Table: effective electron masses of crystals that contain aluminium

This table covers 15 crystals that contain aluminium. It shows effective electron masses. These were computed with LAK, using VASP. The crystal structures were relaxed beforehand with PBEsol. Unlike the other columns, the mean atomic mass is not computed. The formula gives it.

```
crystal,structure,electron mass (mₑ),mean atomic mass (u)
AlIn4As3N2,C2,0.05,73.90
AlGa2In3As6,P1,0.07,80.03
Al3Ga4As7,R3m,0.14,63.16
AlIn2AsP2,Cm,0.17,65.58
Al3GaIn2N6,Cm,0.24,38.70
AlGaIn2O6,R3,0.27,42.23
AlGaIn2O6,Cm,0.29,42.23
Al2GaN3,P3m1,0.32,27.62
Al6BiSbAs4,C222,0.34,66.03
ScAlIn2O6,R3,0.35,39.76
Al3SbAs2,Imm2,0.35,58.76
ScAlGa2O6,R3,0.40,30.74
La2ScAlO6,P4/mmm,0.58,44.58
Sc2AlInN4,Pmm2,0.59,35.97
ScAlO3,cubic perovskite,0.66,23.99
```

- Mean atomic mass and effective electron mass tend to move in opposite directions. Where the mean atomic mass is higher, the effective electron mass is usually smaller.
- Al3SbAs2 and Al3GaIn2N6 are one exception. The mean atomic mass of Al3SbAs2 is higher (58.76 u against 38.70 u). But its effective electron mass is larger (0.35 mₑ against 0.24 mₑ).
- The mean effective electron mass is 0.52 mₑ for the 5 crystals that contain scandium, and 0.22 mₑ for the others.
- ScAlO3 has the largest effective electron mass, at 0.66 mₑ. AlIn4As3N2 has the smallest, at 0.05 mₑ.